Crystals of space group I-4: lattice thermal conductivity at 300 K, lattice parameter a and density

For this table I ran UPET with PET-OMat-S on 20 crystals of space group I-4 and took their lattice thermal conductivity at 300 K, lattice parameter a and density from the output. Whether all these crystals can be made is not something these calculations reveal, and some of them exist only on paper.

| crystal | lattice thermal conductivity at 300 K (W/(m K)) | a (Å) | density (g/cm³) |
|---|---|---|---|
| GaCuHg2Te4 | 1.29 | 6.403 | 6.73 |
| Cd2GeSnAs4 | 5.43 | 6.146 | 5.31 |
| LiCdPS4 | 2.00 | 6.069 | 2.72 |
| Al2CdSe4 | 4.35 | 5.878 | 4.26 |
| Zn2GeSnAs4 | 11.34 | 5.845 | 5.18 |
| LiZnPS4 | 4.20 | 5.841 | 2.50 |
| Cu2ZnSnSe4 | 5.45 | 5.766 | 5.45 |
| GaCuHg2S4 | 1.28 | 5.715 | 6.07 |
| ZnCu2GeSe4 | 4.89 | 5.670 | 5.35 |
| Al2HgS4 | 2.41 | 5.637 | 3.89 |
| Cu2ZnSnS4 | 7.72 | 5.466 | 4.48 |
| LiPbBO4 | 6.69 | 4.888 | 5.63 |
| AlGaIn2N4 | 47.66 | 4.781 | 5.92 |
| LiSnBO4 | 7.81 | 4.771 | 4.13 |
| Sc2AlGaN4 | 37.23 | 4.708 | 3.92 |
| Al2GaInN4 | 50.28 | 4.607 | 5.05 |
| BAsO4 | 43.75 | 4.586 | 3.44 |
| LiGeBO4 | 17.31 | 4.559 | 3.54 |
| LiSiBO4 | 21.35 | 4.445 | 2.68 |
| BPO4 | 47.59 | 4.438 | 2.66 |

- Where the lattice thermal conductivity at 300 K is higher, the lattice parameter a is mostly smaller.
- I'd point out Cd2GeSnAs4 and GaCuHg2S4 as a counterexample. Cd2GeSnAs4 has a lattice thermal conductivity at 300 K of 5.43 W/(m K) and GaCuHg2S4 one of 1.28 W/(m K), while their lattice parameters a are 6.146 Å and 5.715 Å, so the lattice parameter a of Cd2GeSnAs4 is larger.
- The spread in lattice thermal conductivity at 300 K is set by Al2GaInN4, at 50.28 W/(m K), and GaCuHg2S4, at 1.28 W/(m K).